## Calculated volume per atom, density and formation energy of crystals of space group P-6m2 that contain silver

Listed are 17 crystals of space group P-6m2 that contain silver and their volume per atom, density and formation energy. The calculations used PBEsol and were carried out in VASP 6.6.1. The mean atomic mass comes from the formula alone, not from the calculations. Calculations of this kind do not show whether all of these crystals can be made. Some of them exist only on paper.

| crystal | volume per atom (Å³) | density (g/cm³) | formation energy (eV/atom) | mean atomic mass (u) |
|---|---|---|---|---|
| AgAu4Sb | 18.3 | 15.35 | 0.0397 | 169.6 |
| InAgAu4 | 17.8 | 15.74 | −0.0579 | 168.4 |
| AgAu2Sb | 21.2 | 12.20 | 0.0571 | 155.9 |
| AgAu2Sn | 21.1 | 12.19 | −0.0020 | 155.1 |
| Ag3Au3Sb2 | 18.7 | 12.83 | 0.0137 | 144.8 |
| InAg9Sn2 | 18.6 | 9.85 | 0.0563 | 110.3 |
| NiAg9 | 16.1 | 10.64 | 0.0773 | 103.0 |
| Ag6SeC | 17.0 | 8.99 | 0.6686 | 92.3 |
| Sr2Ag2TeC | 23.9 | 6.14 | 0.0307 | 88.4 |
| Ag6CS | 16.3 | 8.83 | 0.6645 | 86.4 |
| InNi3CuAg | 13.3 | 9.65 | 0.1361 | 77.1 |
| Zn7Ag | 14.3 | 8.23 | −0.0303 | 70.7 |
| Sc2AgAuO4 | 13.6 | 7.01 | −2.3156 | 57.3 |
| AlGaAg2O4 | 11.4 | 6.83 | −1.6873 | 47.1 |
| Al4Ag | 16.3 | 4.39 | −0.0041 | 43.2 |
| Li2CuAgF4 | 10.0 | 5.40 | −1.8965 | 32.7 |
| LiAl2AgO4 | 10.4 | 4.66 | −2.3353 | 29.1 |

- The volume per atom ranges from 10.0 Å³ for Li2CuAgF4 to 23.9 Å³ for Sr2Ag2TeC.
- The mean atomic mass mostly follows the volume per atom. A larger volume per atom usually comes with a higher mean atomic mass.
- Compare Sr2Ag2TeC with InAgAu4. With 23.9 Å³ against 17.8 Å³, Sr2Ag2TeC has the larger volume per atom. Its mean atomic mass, however, is lower, at 88.4 u against 168.4 u.
- Compare AgAu4Sb and InAg9Sn2. Their volumes per atom nearly match at 18.3 Å³ and 18.6 Å³, while their mean atomic masses are 169.6 u and 110.3 u.